The distance to the site's neighbours and gap between filled and empty levels shown for the following 8 silver-doped crystals were obtained by calculation, with r2SCAN+D3(BJ) as the method and the unnamed code as the code.

```json
[
  {"crystal": "As2Te3", "crystal structure": "R-3m", "defect": "Ag-doped, cell of 35 atoms", "mean distance to neighbours (Å)": 2.77, "gap between filled and empty levels (eV)": 0.00},
  {"crystal": "MgGeP2", "crystal structure": "I-42d", "defect": "Ag-doped, cell of 40 atoms", "mean distance to neighbours (Å)": 2.48, "gap between filled and empty levels (eV)": 0.00},
  {"crystal": "Cd3Cu2Sn3O8", "crystal structure": "C2", "defect": "Ag-doped, cell of 32 atoms", "mean distance to neighbours (Å)": 2.76, "gap between filled and empty levels (eV)": 0.00},
  {"crystal": "WS2", "crystal structure": "P6_3/mmc", "defect": "Ag-doped, cell of 24 atoms", "mean distance to neighbours (Å)": 2.53, "gap between filled and empty levels (eV)": 0.00},
  {"crystal": "ZnWO4", "crystal structure": "P2/c", "defect": "Ag-doped, cell of 24 atoms", "mean distance to neighbours (Å)": 2.21, "gap between filled and empty levels (eV)": 0.09},
  {"crystal": "Cd2SnO4", "crystal structure": "Pbam", "defect": "Ag-doped, cell of 28 atoms", "mean distance to neighbours (Å)": 2.37, "gap between filled and empty levels (eV)": 0.53},
  {"crystal": "TiO2", "crystal structure": "I4_1/amd", "defect": "Ag-doped, cell of 30 atoms", "mean distance to neighbours (Å)": 2.04, "gap between filled and empty levels (eV)": 0.62},
  {"crystal": "Al2O3", "crystal structure": "R-3c", "defect": "Ag-doped, cell of 70 atoms", "mean distance to neighbours (Å)": 2.10, "gap between filled and empty levels (eV)": 1.16}
]
```

- The 5 crystals that contain oxygen have a mean gap between filled and empty levels of 0.48 eV, while the others have a mean of 0.00 eV.
- Crystals with a larger gap between filled and empty levels tend to have a smaller distance to the site's neighbours.
- One exception is Ag-doped Cd2SnO4. Its gap between filled and empty levels of 0.53 eV is larger than the 0.09 eV of Ag-doped ZnWO4, but its distance to the site's neighbours, 2.37 Å, is larger than that of Ag-doped ZnWO4, 2.21 Å.